The table lists the outward shift of the neighbours, gap between filled and empty levels and maximum atomic spin moment of 9 oxygen vacancies in crystals that contain oxygen. All values were calculated with PBE in the unnamed plane-wave code.

| crystal | crystal structure | defect | mean outward shift of neighbours (Å) | gap between filled and empty levels (eV) | max. spin moment of an atom (μB) |
|---|---|---|---|---|---|
| MnZnO2 | P1 | O vacancy (site 3 of 4), cell of 31 atoms | -0.201 | 0.75 | 3.789 |
| MnO | R-3m | O vacancy, cell of 27 atoms | -0.100 | 0.59 | 4.038 |
| MnSnO3 | R-3 | O vacancy, cell of 39 atoms | 0.027 | 0.61 | 4.051 |
| LaGd3O6 | Pm | O vacancy (site 3 of 6), cell of 29 atoms | 0.048 | 0.20 | 6.769 |
| HfZnFe2O6 | R3 | O vacancy (site 2 of 2), cell of 39 atoms | 0.105 | 0.00 | 3.494 |
| HfTiO4 | Cm | O vacancy (next to 3 Ti), cell of 35 atoms | 0.193 | 0.21 | 0.179 |
| V2MnFeO7 | C2 | O vacancy (site 2 of 4), cell of 32 atoms | 0.237 | 0.00 | 3.857 |
| Na2FeO4 | Cmcm | O vacancy (4-fold site), cell of 27 atoms | 0.352 | 0.43 | 1.410 |
| FeAgC2O6 | R-3 | O vacancy, cell of 29 atoms | 0.410 | 0.00 | 3.464 |

Of the crystals in the table, 4 contain iron. Their mean gap between filled and empty levels was 0.11 eV, against 0.47 eV for the others. Where the outward shift of the neighbours was larger, the gap between filled and empty levels was mostly smaller. The O vacancy in Na2FeO4 and the O vacancy in HfZnFe2O6 did not fit this. The outward shift of the neighbours of the O vacancy in Na2FeO4 was larger (0.352 Å against 0.105 Å), but its gap between filled and empty levels, 0.43 eV, was larger than the 0.00 eV of the O vacancy in HfZnFe2O6.